# Effective hole mass and elastic constant C33 for crystals that contain thallium

This page collects calculated effective hole mass and elastic constant C33 for 10 crystals that contain thallium. The calculations used PBEsol as implemented in GPAW.

| crystal | structure | hole mass (mₑ) | C33 (GPa) |
|---|---|---|---|
| LaTlS2 | R-3m | 0.39 | 63.8 |
| LaTlSe2 | R-3m | 0.31 | 58.6 |
| Tl2BrF | P4/mmm | 0.30 | 50.2 |
| Tl2IBr | P4/mmm | 0.28 | 47.5 |
| Tl3Br2Cl | P-6m2 | 0.33 | 38.2 |
| Tl3IBr2 | P-6m2 | 0.29 | 35.3 |
| KTlBr2 | P-3m1 | 1.05 | 31.2 |
| KTlI2 | P-3m1 | 1.09 | 23.7 |
| CsTiTlH6 | P3m1 | 2.15 | 18.7 |
| CsTiTlBr6 | P3m1 | 1.25 | 13.8 |

CsTiTlH6 has the largest effective hole mass, at 2.15 mₑ. Tl2IBr has the smallest, at 0.28 mₑ. The effective hole mass and the elastic constant C33 tend to move in opposite directions: where the effective hole mass is larger, the elastic constant C33 is usually lower. LaTlS2 goes against this tendency. Its effective hole mass is larger than that of Tl3IBr2 (0.39 mₑ against 0.29 mₑ), yet its elastic constant C33 is higher (63.8 GPa against 35.3 GPa).